## Crystals that contain magnesium: birefringence, refractive index, static permittivity and minimum direct gap

For this part of the report we calculated the birefringence, refractive index, static permittivity and minimum direct gap of 10 crystals that contain magnesium using PBE in the unnamed code, and the results are collected in the table.

```
crystal     structure  birefringence, extraordinary less ordinary index  long-wavelength refractive index  static relative permittivity  minimum direct gap (eV)
MgZn4S5           R3m                                            −0.019                               2.3                             9                    2.150
MgSe           P6_3mc                                             0.005                               2.2                             7                    2.544
MgSe      zinc blende                                             0.000                               2.2                             7                    2.550
MgSe              R3m                                             0.011                               2.2                             7                    2.553
MgSe         wurtzite                                             0.027                               2.2                             7                    2.555
MgS            P6_3mc                                             0.006                               2.0                             7                    3.374
MgS         rock salt                                             0.000                               2.3                            16                    3.603
MgSnB2O6          R-3                                            −0.156                               1.8                             9                    3.695
MgF2         fluorite                                             0.000                               1.5                            12                    6.818
MgF2         P4_2/mnm                                             0.013                               1.4                             6                    6.834
```

Crystals with a larger minimum direct gap mostly have a lower refractive index. One case that goes against this is MgS (rock salt) compared with MgSe (P6_3mc). With a minimum direct gap of 3.603 eV against 2.544 eV, MgS (rock salt) has the larger minimum direct gap, but its refractive index of 2.3 is higher than the 2.2 of MgSe (P6_3mc). The 4 crystals that contain selenium have a mean minimum direct gap of 2.550 eV, compared with 4.412 eV for the others. Looking at the minimum direct gap, the two ends are MgF2 (P4_2/mnm) (6.834 eV) and MgZn4S5 (2.150 eV).